Data brief on point defects in crystals that contain gallium: substitution energy and distance to the site's neighbours

The table lists 12 point defects in crystals that contain gallium with their substitution energy and distance to the site's neighbours. I calculated all values with PBEsol in GPAW.

| crystal | crystal structure | defect | substitution energy (eV) | mean distance to neighbours (Å) |
|---|---|---|---|---|
| ZrGaH3 | Cmcm | F-doped, cell of 30 atoms | -2.829 | 2.185 |
| Al5GaAs6 | P3m1 | Si-doped, cell of 48 atoms | 1.241 | 2.409 |
| GaInAs2 | P-4m2 | Zn-doped, cell of 32 atoms | 0.360 | 2.439 |
| Al5GaSb2As4 | Cm | Zn-doped, cell of 24 atoms | 0.834 | 2.463 |
| AlGa3In2As6 | Pm | Ge-doped, cell of 24 atoms | 1.071 | 2.499 |
| MgGa2SnAs4 | I-42m | Ge-doped, cell of 32 atoms | 1.008 | 2.511 |
| Ga4Se3S | – | Cd-doped, sheet, cell of 32 atoms | 1.339 | 2.597 |
| LiGaTe2 | R3m | Ti-doped, cell of 28 atoms | -0.136 | 2.659 |
| Ga2HgTe4 | I-4 | Ge-doped, cell of 35 atoms | 1.097 | 2.694 |
| KGa3 | F222 | Hg-doped, cell of 24 atoms | 0.038 | 2.779 |
| Ga2CuAgSe4 | I-4 | Pb-doped, cell of 32 atoms | 1.347 | 2.871 |
| AlGa | Pm | Cd-doped, cell of 32 atoms | 0.370 | 2.945 |

I find no clear link between the substitution energy and the distance to the site's neighbours for these crystals. Cd-doped AlGa has the largest distance to the site's neighbours here (2.945 Å), while F-doped ZrGaH3 has the smallest (2.185 Å). For the 5 entries that contain arsenic, the mean distance to the site's neighbours comes to 2.464 Å. For the others it is 2.676 Å. Neutral defects only. The energies assume atoms are exchanged with the pure elements.